Computed density of states near the Fermi level, work function and mean nearest-neighbour distance, films with (010) faces

Quantum ESPRESSO was used with PBE to calculate the density of states near the Fermi level, work function and mean nearest-neighbour distance of the 11 films with (010) faces tabulated below.

```
crystal           crystal structure                     film  DOS within 0.2 eV of the Fermi level (states/eV per atom)  work function (eV)  mean nearest-neighbour distance (Å)
Ti3Sn3S2O10(010)                  –   10 Å, S at the surface                                                        0.1                5.72                                 2.05
HfTiC2(010)                    Pmmn                    9.1 Å                                                        0.2                4.14                                 2.19
ZrTiCrN3(010)                  Imm2                    4.4 Å                                                        0.4                3.17                                 2.09
Ta3CN2(010)                    Amm2                    9.2 Å                                                        0.5                4.45                                 2.05
TiVWN3(010)                    Amm2                    8.5 Å                                                        0.5                4.13                                 2.06
W2Si3Ge(010)                   Amm2                    9.2 Å                                                        0.6                4.37                                 2.54
Hf2Ti2CN(010)                  Cmmm                   15.3 Å                                                        0.7                3.49                                 2.16
TaWMo2(010)                       –    9 Å, W at the surface                                                        0.8                4.59                                 2.72
TaW(010)                       Cmmm                   11.6 Å                                                        0.8                4.78                                 2.76
TaW2(010)                      Fmmm                    6.9 Å                                                        0.9                4.85                                 2.75
ZrTiNi2(010)                      –  10 Å, Ti at the surface                                                        1.2                3.99                                 2.55
```

The values of density of states near the Fermi level span from 0.1 states/eV per atom (Ti3Sn3S2O10(010)) up to 1.2 states/eV per atom (ZrTiNi2(010)). Crystals with a higher density of states near the Fermi level generally also have a larger mean nearest-neighbour distance, although the pattern is not without exceptions. One counter-example is Ta3CN2(010), whose density of states near the Fermi level of 0.5 states/eV per atom is higher than the 0.2 states/eV per atom of HfTiC2(010). Even so, its mean nearest-neighbour distance is smaller, at 2.05 Å compared with 2.19 Å. ZrTiNi2(010) is a further exception: its density of states near the Fermi level of 1.2 states/eV per atom is higher than the 0.8 states/eV per atom of TaW(010), yet its mean nearest-neighbour distance of 2.55 Å is smaller than that of TaW(010) (2.76 Å).